Computed formation energy, volume per atom and band gap of crystals that contain oxygen

We run VASP 6.6.1 with LAK on 8 crystals that contain oxygen and report their calculated formation energy, volume per atom and band gap in the table. We derive the mean atomic mass from the formula, not from the calculations.

| crystal | structure | mean atomic mass (u) | formation energy (eV/atom) | volume per atom (Å³) | band gap (eV) |
|---|---|---|---|---|---|
| BaSrTi2O6 | Fm-3m | 42 | -3.467 | 12.764 | 2.314 |
| SiO2 | P6_222 | 20 | -3.058 | 13.572 | 6.041 |
| Pb2O3 | P2_1/c | 92 | -1.268 | 16.150 | 1.341 |
| Sr3InO | Pm-3m | 79 | -1.461 | 29.212 | 0.000 |
| In2TeO2 | I4/mmm | 78 | -1.147 | 18.476 | 0.000 |
| RbK2AuO | P4/mmm | 75 | -0.987 | 30.673 | 0.417 |
| ScAlGaInO6 | R3 | 35 | -2.795 | 10.684 | 3.955 |
| Ba2ScTaO6 | Pmm2 | 60 | -3.504 | 14.497 | 2.084 |

Crystals with a larger band gap mostly have a lower mean atomic mass. An exception is Pb2O3, whose band gap of 1.341 eV is larger than that of In2TeO2 (0.000 eV), while its mean atomic mass, 92 u, is higher than that of In2TeO2, 78 u.